**Volume per atom and Debye temperature of crystals of three elements**

For 10 crystals of three elements, the volume per atom and Debye temperature were calculated with MACE-MPA-0, using MACE, and are listed in the table. The mean atomic mass comes from the formula of each crystal rather than from the calculations.

| crystal | structure | mean atomic mass (u) | volume per atom (Å³) | elastic Debye temperature (K) |
|---|---|---|---|---|
| AgTe2Se | I4/mmm | 111 | 26.41 | 188.7 |
| TaMoAs4 | P2/m | 96 | 17.66 | 391.7 |
| NbWSi2 | Pmc2_1 | 83 | 14.85 | 375.9 |
| MgBe4Au3 | R3 | 81 | 13.08 | 233.8 |
| Ga12Co3Ir | Amm2 | 75 | 16.25 | 338.0 |
| In2CO | P4/mmm | 64 | 13.70 | 371.2 |
| CoPdSi2 | P2_1 | 55 | 12.35 | 396.7 |
| YNbN2 | P3m1 | 52 | 12.43 | 607.5 |
| Ti3TaO8 | P2/m | 38 | 11.14 | 568.5 |
| Al2PN | Pmn2_1 | 25 | 14.82 | 574.3 |

Among these crystals, YNbN2 has the highest Debye temperature (607.5 K) and AgTe2Se the lowest (188.7 K). In most cases, a crystal whose Debye temperature is higher has a lower mean atomic mass. Compare TaMoAs4 with Ga12Co3Ir: the Debye temperature is 391.7 K for TaMoAs4 and 338.0 K for Ga12Co3Ir, so TaMoAs4 has the higher Debye temperature. Its mean atomic mass, however, is higher, 96 u against 75 u. For TaMoAs4 and CoPdSi2, the Debye temperature is almost the same (391.7 K against 396.7 K), whereas the mean atomic mass differs clearly (96 u against 55 u).